# The band gap, electron affinity and mean nearest-neighbour distance of films with (11-20) faces

The table below lists the band gap, electron affinity and mean nearest-neighbour distance of 11 films with (11-20) faces. All values were calculated with LDA using CP2K.

| crystal | crystal structure | film | band gap (eV) | electron affinity (eV) | mean nearest-neighbour distance (Å) |
|---|---|---|---|---|---|
| Hg2TeS(11-20) | R3m | 6.6 Å | 0.81 | 4.49 | 2.5539 |
| LaCuO2(11-20) | R-3m | 7.7 Å | 2.07 | 1.88 | 1.9020 |
| KScO2(11-20) | R-3m | 4.8 Å | 2.26 | 1.67 | 2.1751 |
| Ca2IN(11-20) | R-3m | 7.5 Å | 1.37 | 2.26 | 2.4847 |
| GeTe(11-20) | – | 8 Å, Ge at the surface | 0.79 | 4.31 | 2.7605 |
| ZnCdSe2(11-20) | P3m1 | 4.1 Å | 2.46 | 3.59 | 2.4028 |
| CdGeTe2(11-20) | – | 8 Å, Cd at the surface | 0.59 | 4.55 | 2.7528 |
| GaTlAsP(11-20) | R3m | 4.1 Å | 1.19 | 4.11 | 2.3854 |
| AgBr(11-20) | wurtzite | 13.1 Å | 1.36 | 4.97 | 2.5973 |
| InAgSe2(11-20) | P3m1 | 4.3 Å | 1.67 | 4.09 | 2.5078 |
| CdPbSeS(11-20) | R3m | 4.0 Å | 1.61 | 3.65 | 2.5617 |

As a rule, though not without exceptions, the crystals with the larger electron affinities are also those with the larger mean nearest-neighbour distances. Comparison of GaTlAsP(11-20) with Ca2IN(11-20) shows a departure from this pattern. The electron affinity of GaTlAsP(11-20) is larger (4.11 eV compared with 2.26 eV), whereas its mean nearest-neighbour distance is smaller (2.3854 Å compared with 2.4847 Å). Of all entries, the mean nearest-neighbour distance of GeTe(11-20) is the largest, with 2.7605 Å. The mean nearest-neighbour distance of LaCuO2(11-20) is the smallest, with 1.9020 Å.